## Results for elemental crystals: density and volume per atom

The density and volume per atom shown here for 7 elemental crystals come from RPBE calculations run in the unnamed plane-wave code.

| crystal | density (g/cm³) | volume per atom (Å³) |
|---|---|---|
| Pt (hcp) | 20.19 | 16.05 |
| Ru (hcp) | 12.02 | 13.96 |
| Pd (Pm-3m) | 9.58 | 18.45 |
| Se (hcp) | 5.68 | 23.08 |
| Ge (P4_32_12) | 5.45 | 22.13 |
| Ti (diamond) | 3.22 | 24.68 |
| Rb (Pm-3n) | 1.39 | 101.95 |

Of all entries, Pt has the highest density, at 20.19 g/cm³, and Rb the lowest, at 1.39 g/cm³. As a rule, a larger volume per atom goes with a lower density in this table, though not in every case. Pt and Ru go against this tendency. The volume per atom of Pt is larger (16.05 Å³ against 13.96 Å³), but its density is higher (20.19 g/cm³ against 12.02 g/cm³). Although Pt has the larger volume per atom, it is the denser of the two because its atoms are heavier on average, 195.08 u against 101.07 u for Ru. Since density is the mean atomic mass divided by the volume per atom, this accounts for the difference.